## Minimum direct gaps calculated for crystals of four elements

The table lists the minimum direct gaps of 6 crystals of four elements, calculated with RPBE+D3 in GPAW. Structural relaxation was done separately, with LDA, before these calculations. Only the chemical formula is needed for the mean atomic mass, so it is not a result of the calculations.

```
crystal,structure,mean atomic mass (u),minimum direct gap (eV)
BaLiTeF,P4/nmm,72.72,2.7
BaAgTeF,P4/nmm,97.95,1.9
BaCuTeF,P4/nmm,86.87,1.0
BaAuTeF,P4/nmm,120.22,0.8
GaInAsP,P3m1,72.61,0.6
Cd6TeSe2S3,Cm,88.02,0.6
```

The minimum direct gap neither rises nor falls consistently down the group in the series BaCuTeF 1.0 eV, BaAgTeF 1.9 eV, BaAuTeF 0.8 eV. For these crystals, the minimum direct gap and the mean atomic mass appear unrelated.